### Results for crystals of space group C2/m: density of states near the Fermi level and Fermi velocity

This entry gives the calculated density of states near the Fermi level and Fermi velocity for 6 crystals of space group C2/m, obtained with PBE in Elk.

```
crystal  DOS within 0.2 eV of the Fermi level (states/eV per atom)  mean Fermi velocity (×10⁵ m/s)
TiNbMo2                                                        1.1                             4.5
Au                                                             0.3                            13.7
Ta2H                                                           0.5                             5.4
InSb                                                           0.6                            10.3
Ag                                                             0.3                            13.9
V2H                                                            0.7                             3.3
```

The Fermi velocity ranges from 3.3 ×10⁵ m/s for V2H to 13.9 ×10⁵ m/s for Ag. The Fermi velocity and the density of states near the Fermi level mostly run in opposite directions: a higher Fermi velocity usually comes with a lower density of states near the Fermi level. One exception involves TiNbMo2 and V2H. The Fermi velocity of TiNbMo2 (4.5 ×10⁵ m/s) exceeds that of V2H (3.3 ×10⁵ m/s), while its density of states near the Fermi level (1.1 states/eV per atom) is higher than that of V2H (0.7 states/eV per atom).